**Calculated defect formation energy and maximum gap near the Fermi level for point defects in crystals that contain oxygen**

This entry holds the defect formation energy and maximum gap near the Fermi level of 10 point defects in crystals that contain oxygen, as calculated with r2SCAN in GPAW.

```
crystal	crystal structure	defect	defect formation energy (eV)	max. gap near the Fermi level (eV)
GeO2	P4_12_12	H interstitial, cell of 25 atoms	1.7	3.7
YV2InO8	I-4	V vacancy (site 1 of 2), cell of 23 atoms	15.5	1.6
K4Br2O	I4/mmm	K interstitial, cell of 36 atoms	1.4	1.3
CaWO4	I4_1/a	W vacancy, cell of 23 atoms	13.8	2.6
LuNbO4	P2/c	Nb vacancy, cell of 23 atoms	17.6	2.0
WMoPb2O8	I-4	Pb vacancy (site 2 of 2), cell of 23 atoms	5.7	1.6
Ta2O5	Cmmm	Au interstitial, cell of 29 atoms	3.6	2.2
GeSnO4	Cmmm	Ge vacancy, cell of 23 atoms	12.3	1.9
MgZn3O4	P3m1	O vacancy (site 4 of 8), cell of 47 atoms	5.8	0.9
InBO3	R-3c	In vacancy, cell of 39 atoms	10.5	3.3
```

Sorting by maximum gap near the Fermi level does not bring the defect formation energies into any recognisable order. Of all entries, the H interstitial in GeO2 shows the largest maximum gap near the Fermi level (3.7 eV) and the O vacancy in MgZn3O4 the smallest (0.9 eV).